All values in the table come from r2SCAN calculations in VASP, and they cover the mean nearest-neighbour distance, band gap and formation energy of 9 crystals that contain arsenic.

<table>
<tr><th>crystal</th><th>structure</th><th>mean nearest-neighbour distance (Å)</th><th>band gap (eV)</th><th>formation energy (eV/atom)</th></tr>
<tr><td>CuAsTe2</td><td>R-3m</td><td>2.81</td><td>0.0</td><td>0.0554</td></tr>
<tr><td>ScAlAs2</td><td>P4/mmm</td><td>2.68</td><td>0.0</td><td>−0.8588</td></tr>
<tr><td>In6SbAsP4</td><td>Pm</td><td>2.59</td><td>0.2</td><td>−0.3269</td></tr>
<tr><td>Nb2Cd3As4</td><td>P-43m</td><td>2.58</td><td>0.0</td><td>−0.0299</td></tr>
<tr><td>GaInAs2</td><td>Aem2</td><td>2.50</td><td>0.4</td><td>−0.4117</td></tr>
<tr><td>MgAs4</td><td>P2_1/c</td><td>2.48</td><td>0.3</td><td>−0.3105</td></tr>
<tr><td>Al3Ga3As2P4</td><td>Pmm2</td><td>2.38</td><td>1.7</td><td>−0.5944</td></tr>
<tr><td>In2B3As5</td><td>Imm2</td><td>2.21</td><td>0.3</td><td>0.0534</td></tr>
<tr><td>BaSrAs2O6</td><td>Cm</td><td>1.93</td><td>1.6</td><td>−2.1630</td></tr>
</table>

Where the band gap is larger, the mean nearest-neighbour distance tends to be smaller. Against this, GaInAs2 has a larger band gap than In2B3As5 (0.4 eV against 0.3 eV), while its mean nearest-neighbour distance is larger: 2.50 Å against 2.21 Å.